The following 9 crystals with the spinel structure that contain sulfur are listed with their net spin moments per atom, as calculated with PBEsol in the program SIESTA 5.4.2. The mean atomic mass follows from the formula alone and does not come from the calculations.

```
crystal,mean atomic mass (u),net moment per atom (μB)
Mn2NiS4,42.4,0.66
Cr2FeS4,41.2,0.29
Cr2CuS4,42.3,0.72
Mn2ZnS4,43.4,0.59
ZnCr2S4,42.5,0.86
Fe2NiS4,42.7,0.30
Ti2FeS4,40.0,0.00
Cr2CdS4,49.2,0.86
In2NiS4,59.5,0.16
```

The mean atomic mass does not follow the net spin moment per atom in any clear way for these crystals. On average, the net spin moment per atom is 0.20 μB for the 3 crystals that contain iron and 0.64 μB for the rest.